The table lists the defect formation energy, maximum shift of a host atom and outward shift of the neighbours of 10 point defects in crystals that contain silicon. All values were calculated with PET-OMAD-S in UPET 0.3.1.

| crystal | crystal structure | defect | defect formation energy (eV) | max. shift of a host atom (Å) | mean outward shift of neighbours (Å) |
|---|---|---|---|---|---|
| TaPt4MoSi6 | Pm | Mo-on-Pt antisite (site 2 of 4), cell of 24 atoms | 1.8 | 0.1 | −0.004 |
| TaSiAs | P4/nmm | Si vacancy, cell of 23 atoms | 1.9 | 0.1 | −0.036 |
| RuSi | P2_13 | Ru-on-Si antisite, cell of 32 atoms | 4.5 | 0.3 | −0.004 |
| CoSi2 | fluorite | Si-on-Co antisite, cell of 24 atoms | 0.6 | 0.1 | 0.132 |
| SiC | zinc blende | C-on-Si antisite, cell of 54 atoms | 3.1 | 0.2 | −0.202 |
| Si2GeC | R3m | C-on-Si antisite (3-fold site), cell of 28 atoms | 4.8 | 0.8 | −0.260 |
| SiGe | Cm | Ge-on-Si antisite (site 6 of 6), cell of 48 atoms | 0.0 | 0.0 | 0.040 |
| Si3GeSnC3 | P3m1 | Sn-on-Ge antisite, cell of 32 atoms | 0.7 | 0.5 | 0.485 |
| Ti3WSi4 | Pmm2 | Si-on-W antisite, cell of 32 atoms | 0.4 | 0.2 | −0.016 |
| SiGeSn | P3m1 | Sn vacancy (next to 4 Ge), cell of 23 atoms | 2.0 | 0.6 | −0.577 |

Where the defect formation energy is higher, the maximum shift of a host atom is mostly larger too. The Mo-on-Pt antisite in TaPt4MoSi6 and the Si-on-W antisite in Ti3WSi4 go against this tendency. The Mo-on-Pt antisite in TaPt4MoSi6 has the higher defect formation energy, 1.8 eV against 0.4 eV. Yet its maximum shift of a host atom is smaller, 0.1 Å against 0.2 Å. The tendency also fails for the C-on-Si antisite in SiC relative to the Sn-on-Ge antisite in Si3GeSnC3. Here the C-on-Si antisite in SiC is the crystal with the higher defect formation energy, 3.1 eV as opposed to 0.7 eV. Its maximum shift of a host atom, however, is smaller than that of the Sn-on-Ge antisite in Si3GeSnC3, with 0.2 Å as opposed to 0.5 Å.